We calculate the band gaps of 16 crystals that contain nickel with PBE in CP2K and collect the values in the table below. All structures were relaxed with r2SCAN before these calculations. The formula alone fixes the mean atomic mass, so it is not a calculated result.

```
crystal,band gap (eV),mean atomic mass (u)
CeNiSn (P6_3/mmc),0.000,105.8
NiWPb2O6 (I4/m),1.283,75.3
ScNiSb (half-Heusler),0.292,75.1
Ba2NiWO6 (Fm-3m),1.353,61.3
Sr2NiWO6 (I4/m),1.309,51.4
Sr2NiTeO6 (C2/m),0.982,45.8
Sr2NiTeO6 (Immm),1.019,45.8
NiSi (Pnma),0.000,43.4
AlNi (P2_13),0.000,42.8
Ca2NiWO6 (I4/m),1.021,41.9
KNiPS4 (P4_2/mnm),0.844,36.7
CaNi2O4 (I4_1/a),0.536,31.6
CaMgNi4O8 (I-4),0.214,30.5
MgNi2O4 (I4_1/a),0.000,29.4
CrNiO4 (Cmcm),0.454,29.1
KNaNiF4 (I4mm),2.042,28.1
```

The band gap and the mean atomic mass show no clear relation in this table.